Computed density and volume per atom across crystals of space group Cm that contain nitrogen

Here we compare density and volume per atom for 10 crystals of space group Cm that contain nitrogen. The values come from calculations with PBE, run in VASP. The mean atomic mass is not a calculated result. It follows from the formula.

| crystal | density (g/cm³) | volume per atom (Å³) | mean atomic mass (u) |
|---|---|---|---|
| In3AsPN | 5.5 | 23.378 | 77 |
| Al2In4As5N | 5.0 | 24.720 | 75 |
| Ga2In3As3N2 | 5.8 | 21.062 | 74 |
| In6SbN5 | 6.5 | 18.683 | 73 |
| In6AsN5 | 6.4 | 17.934 | 69 |
| In6PN5 | 6.2 | 17.555 | 66 |
| AlIn2N3 | 5.9 | 14.045 | 50 |
| Ga5AsN4 | 5.8 | 13.661 | 48 |
| YScGa2N4 | 5.8 | 11.858 | 41 |
| Al2Ga2InN5 | 5.2 | 12.035 | 38 |

In this table, volume per atom and density show no clear relation. Density is the mean atomic mass divided by the volume per atom. With mass in u and volume in Å³, multiply by 1.6605 to get g/cm³. In6SbN5 has the highest density in the table, at 6.5 g/cm³. Al2In4As5N has the lowest density, at 5.0 g/cm³. Replace one element by the next one down its group: In6PN5 6.2 g/cm³, In6AsN5 6.4 g/cm³, In6SbN5 6.5 g/cm³. Each step raises the density. Of the crystals listed, 3 contain aluminium. On average their density is 5.4 g/cm³, against 6.0 g/cm³ for the rest. These results say nothing about whether the crystals can all be made. Some are known only on paper.